**Table of bulk modulus and volume per atom for crystals of four elements**

Calculations with MACE-MPA-0+D3(BJ) in MACE gave bulk modulus and volume per atom for 14 crystals of four elements, as tabulated below.

<table>
<tr><th>crystal</th><th>structure</th><th>bulk modulus (GPa)</th><th>volume per atom (Å³)</th></tr>
<tr><td>Y6TaNbO14</td><td>C2/m</td><td>165</td><td>13.34</td></tr>
<tr><td>Mg3ZnSi4As8</td><td>P1</td><td>70</td><td>22.99</td></tr>
<tr><td>Bi3SbTe4Se2</td><td>Pm</td><td>36</td><td>31.60</td></tr>
<tr><td>LiInSn2O6</td><td>Pmm2</td><td>94</td><td>13.94</td></tr>
<tr><td>HfSi2SnO8</td><td>P2</td><td>192</td><td>11.07</td></tr>
<tr><td>BiSb3Te3Se3</td><td>Cm</td><td>33</td><td>29.42</td></tr>
<tr><td>Sr2ZrPbO6</td><td>P4/mmm</td><td>137</td><td>14.95</td></tr>
<tr><td>GeSn3Se3S5</td><td>Pm</td><td>35</td><td>22.74</td></tr>
<tr><td>ZrTiNi2Ge2</td><td>P-4m2</td><td>155</td><td>15.56</td></tr>
<tr><td>La2AlGaO6</td><td>R-3</td><td>188</td><td>11.41</td></tr>
<tr><td>Mg2Zn3HgS6</td><td>P3m1</td><td>66</td><td>21.48</td></tr>
<tr><td>Ga2InSb2As</td><td>Cm</td><td>51</td><td>28.60</td></tr>
<tr><td>Ba3Hf2SnO9</td><td>P-3m1</td><td>155</td><td>14.51</td></tr>
<tr><td>TiSnPb2O6</td><td>P4/mmm</td><td>170</td><td>13.00</td></tr>
</table>

At the top of the bulk modulus range is HfSi2SnO8 with 192 GPa. At the bottom is BiSb3Te3Se3 with 33 GPa. The table shows a tendency for volume per atom to be smaller where bulk modulus is higher. ZrTiNi2Ge2 and LiInSn2O6 do not fit this pattern. Bulk modulus is higher for ZrTiNi2Ge2 (155 GPa against 94 GPa), while its volume per atom is larger (15.56 Å³ against 13.94 Å³). The 3 crystals that contain selenium have a mean bulk modulus of 35 GPa. The others average 131 GPa.